Calculations with HSE06 in VASP 6.6.1 provide the maximum atomic spin moment and gap between filled and empty levels of 9 point defects in crystals that contain hafnium, which are given in the table below. Before the present calculations, all structures were relaxed with PBE.

```
crystal,crystal structure,defect,max. spin moment of an atom (μB),gap between filled and empty levels (eV)
HfO2,P4_2/nmc,"La-doped, +0.75% biaxial strain in the (001) plane, cell of 24 atoms",0.1,0.00
Hf5SiN8,F-43m,"Hf vacancy (4-fold site), cell of 27 atoms",0.4,0.00
HfZn2O4,spinel,"Y-doped, cell of 28 atoms",0.1,0.00
HfS2,–,"Cl-doped, sheet, cell of 36 atoms",0.1,0.05
ZrHf2TiO8,P-42m,"Hf vacancy, cell of 23 atoms",0.4,0.17
ZrHf3O8,I-42m,"Li interstitial, cell of 25 atoms",0.7,1.38
Hf3Si3N8,R3,6.25% C,0.4,2.35
ZrHfSi2O8,I-4,"Si vacancy (site 1 of 2), cell of 23 atoms",0.7,2.58
Hf2TiVO8,P2/m,"V-on-Hf antisite, cell of 24 atoms",1.0,2.61
```

On the whole, the crystals with the larger maximum atomic spin moment are also those with the larger gap between filled and empty levels. Not every pair follows this pattern. For the Hf vacancy in Hf5SiN8 the maximum atomic spin moment is 0.4 μB and for Cl-doped HfS2 it is 0.1 μB, so the Hf vacancy in Hf5SiN8 has the larger maximum atomic spin moment, yet the gap between filled and empty levels of the Hf vacancy in Hf5SiN8, 0.00 eV, is smaller than the 0.05 eV of Cl-doped HfS2.